Distance to the site's neighbours and change in volume per atom across point defects in crystals that contain oxygen

The table lists distance to the site's neighbours and change in volume per atom for 10 point defects in crystals that contain oxygen, calculated with LDA in VASP 6.6.1.

```
crystal,crystal structure,defect,mean distance to neighbours (Å),change in volume (%)
CoPdO2,R-3m,14.3% Fe,1.8764,0.21
GaIn3O6,R3,"Si-doped, cell of 40 atoms",1.8366,-0.51
K2TaNbO6,P4/mmm,"Zr-doped, cell of 40 atoms",2.0597,1.72
Ta2O5,Cmmm,"P-doped, cell of 28 atoms",2.0118,1.61
TiO2,Cmmm,"Bi-doped, +3% biaxial strain in the (110) plane, cell of 24 atoms",2.1757,2.36
Zn3CdO4,P3m1,16.7% Al,1.8539,0.35
Mg3Zn2CdO6,P3m1,16.7% N,2.1065,0.34
AlCuO2,R-3m,"Hg-doped, cell of 28 atoms",2.1744,3.07
MgZn2O3,P3m1,12.5% Ni,1.9302,-0.40
BaZrO3,cubic perovskite,"Ta-doped, cell of 35 atoms",2.0024,-1.06
```

The change in volume per atom is largest for Hg-doped AlCuO2, at 3.07 %, and smallest for Ta-doped BaZrO3, at -1.06 %. The distance to the site's neighbours and the change in volume per atom largely follow each other: a larger distance to the site's neighbours usually comes with a larger change in volume per atom. Ta-doped BaZrO3 departs from this. Its distance to the site's neighbours is larger than that of Zn3CdO4 with 16.7% Al (2.0024 Å against 1.8539 Å), yet its change in volume per atom is smaller (-1.06 % against 0.35 %). P-doped Ta2O5 and Ta-doped BaZrO3 have nearly the same distance to the site's neighbours (2.0118 Å and 2.0024 Å) but clearly different change in volume per atom (1.61 % and -1.06 %).